**Point defects in crystals that contain zinc and their maximum gap near the Fermi level and defect formation energy**

We calculated the maximum gap near the Fermi level and defect formation energy of 11 point defects in crystals that contain zinc with PBEsol, using Quantum ESPRESSO 7.5, and collected the results in the table.

```
crystal     crystal structure                                             defect  max. gap near the Fermi level (eV)  defect formation energy (eV)
MgZn2CdO4                  Pm                Cd-on-Mg antisite, cell of 32 atoms                                0.55                          3.29
Zn2PBr                    R3m                 P-on-Br antisite, cell of 28 atoms                                0.64                          1.15
Mg4ZnCdO6                  Cm                  Cd interstitial, cell of 37 atoms                                1.02                          3.93
ZnCdSiO4           I2_12_12_1                  Si interstitial, cell of 29 atoms                                1.12                          2.77
ZnCd3S4                    Cm          S vacancy (site 1 of 4), cell of 31 atoms                                1.20                          2.76
InGaZnO4                  R3m                Ga-on-Zn antisite, cell of 28 atoms                                1.28                         -0.29
ZnTe                 wurtzite                       Zn vacancy, cell of 35 atoms                                1.30                          2.11
Zn5CdS6                  P3m1          S vacancy (site 6 of 6), cell of 35 atoms                                1.58                          3.82
Zn2SeS                  P-4m2                        S vacancy, cell of 31 atoms                                1.92                          3.73
Zn2Al3GaO8                 Cm  Ga-on-Al antisite (site 1 of 3), cell of 28 atoms                                2.17                          2.53
MgZnAl4O8               F-43m                  Li interstitial, cell of 29 atoms                                4.29                          3.21
```

Compare the maximum gap near the Fermi level and defect formation energy columns: no clear pattern links them. Among these crystals, the Cd-on-Mg antisite in MgZn2CdO4 has the smallest maximum gap near the Fermi level (0.55 eV) and the Li interstitial in MgZnAl4O8 the largest (4.29 eV).